Calculations with rev-vdW-DF2 in VASP 6.6.1 supply the work function and density of states near the Fermi level of the 15 films with (110) faces gathered in the following table. Prior to the calculations, PBE was used to relax the crystal structures.

```
crystal	crystal structure	film	work function (eV)	DOS within 0.2 eV of the Fermi level (states/eV per atom)
CuSnAs2(110)	I-42d	8.2 Å	4.95	0.46
ZrSi2(110)	Fddd	11.0 Å	4.10	0.48
NbC(110)	zinc blende	3.4 Å	4.50	1.06
Al2CoRu(110)	Heusler	8.3 Å	4.94	0.86
ScAg(110)	CsCl type	12.2 Å	3.84	1.08
Li2LuIn(110)	Heusler	9.6 Å	3.36	0.66
MnNi(110)	CsCl type	10.3 Å	4.81	0.61
Ti2CN(110)	P4/mmm	12.9 Å	3.85	0.32
FeCo2Pt(110)	–	8 Å, Pt at the surface	5.53	1.09
AuPd(110)	CsCl type	13.7 Å	5.55	0.75
MnFe2Co(110)	P4mm	8.0 Å	4.97	1.30
Ta2CoMo(110)	Heusler	6.7 Å	4.84	1.02
BaHfZn2(110)	P4/mmm	9.9 Å	2.76	0.84
HfCoSi(110)	half-Heusler	10.2 Å	4.17	0.90
FeCo(110)	–	8 Å, Fe at the surface	5.08	0.73
```

Across these crystals, the work function does not follow the density of states near the Fermi level in any evident way. For ScAg(110) and FeCo2Pt(110), the density of states near the Fermi level is close (1.08 states/eV per atom and 1.09 states/eV per atom), whereas the work function is not (3.84 eV and 5.53 eV).